### Crystals that contain strontium and their calculated band gap and elastic constant C44

optB88-vdW calculations with CP2K 2026.2 were performed for 6 crystals that contain strontium, and the resulting band gap and elastic constant C44 are given in the table. The mean atomic mass column is determined by the formula of each crystal, not by the calculations.

| crystal | structure | band gap (eV) | C44 (GPa) | mean atomic mass (u) |
|---|---|---|---|---|
| SrCa3 | Cu3Au type | 0.00 | 11.52 | 51.96 |
| SrB6 | Pm-3m | 0.00 | 74.83 | 21.78 |
| SrSiN2 | P4/nmm | 0.00 | 64.21 | 35.93 |
| SrSnO3 | cubic perovskite | 0.78 | 86.32 | 50.87 |
| SrCa2As2 | P-3m1 | 1.52 | 31.91 | 63.52 |
| SrIBr | P3m1 | 3.91 | 6.39 | 98.14 |

The upper end of the elastic constant C44 range is occupied by SrSnO3 (86.32 GPa) and the lower end by SrIBr (6.39 GPa). A higher mean atomic mass is generally accompanied by a lower elastic constant C44, although the trend is not strict. An exception is provided by SrSnO3 and SrB6: SrSnO3 has the higher mean atomic mass (50.87 u against 21.78 u), yet its elastic constant C44 is higher (86.32 GPa against 74.83 GPa).